# The maximum shift of a host atom and density of states near the Fermi level of point defects in crystals that contain zinc from calculation

The following table reports calculated values of the maximum shift of a host atom and density of states near the Fermi level for 9 point defects in crystals that contain zinc, obtained at the PBEsol level in the unnamed plane-wave code.

| crystal | crystal structure | defect | max. shift of a host atom (Å) | DOS within 0.4 eV of the Fermi level (states/eV per atom) |
|---|---|---|---|---|
| Mg3MnZn2O6 | P3m1 | O vacancy (site 4 of 6), cell of 35 atoms | 0.361 | 0.043 |
| SrZn2Sb2 | P-3m1 | H interstitial, cell of 31 atoms | 0.498 | 0.115 |
| Zn3CrAs2Cl2 | Cmm2 | As vacancy, cell of 31 atoms | 0.752 | 0.217 |
| Ba3Zn2Au2P4 | P-3m1 | P-on-Au antisite, cell of 33 atoms | 0.089 | 0.218 |
| ZnCu | R-3m | Cu-on-Zn antisite, cell of 32 atoms | 0.037 | 0.280 |
| Zn3Al2Pt3 | Pm | Pt vacancy (site 2 of 3), cell of 31 atoms | 0.173 | 0.284 |
| Li6ZnAg | R-3m | Li-on-Ag antisite, cell of 32 atoms | 0.083 | 0.426 |
| ZnAgPt2 | P4/mmm | Pt vacancy, cell of 31 atoms | 0.163 | 0.467 |
| ZnCuS2 | P-4m2 | Zn-on-Cu antisite, cell of 32 atoms | 0.061 | 0.506 |

The Cu-on-Zn antisite in ZnCu has the smallest maximum shift of a host atom in the table, 0.037 Å, whereas that of the As vacancy in Zn3CrAs2Cl2, 0.752 Å, is the largest. In most of these crystals a higher density of states near the Fermi level is matched by a smaller maximum shift of a host atom, although this holds as a tendency rather than a rule.

One pair that goes against it is the Pt vacancy in ZnAgPt2 and the Cu-on-Zn antisite in ZnCu. Although the Pt vacancy in ZnAgPt2 has the higher density of states near the Fermi level, 0.467 states/eV per atom compared with 0.280 states/eV per atom, its maximum shift of a host atom of 0.163 Å is larger than the 0.037 Å of the Cu-on-Zn antisite in ZnCu. The comparison of the As vacancy in Zn3CrAs2Cl2 and the P-on-Au antisite in Ba3Zn2Au2P4 is instructive: their densities of states near the Fermi level, 0.217 states/eV per atom and 0.218 states/eV per atom, nearly coincide, yet their maximum shifts of a host atom of 0.752 Å and 0.089 Å are clearly apart.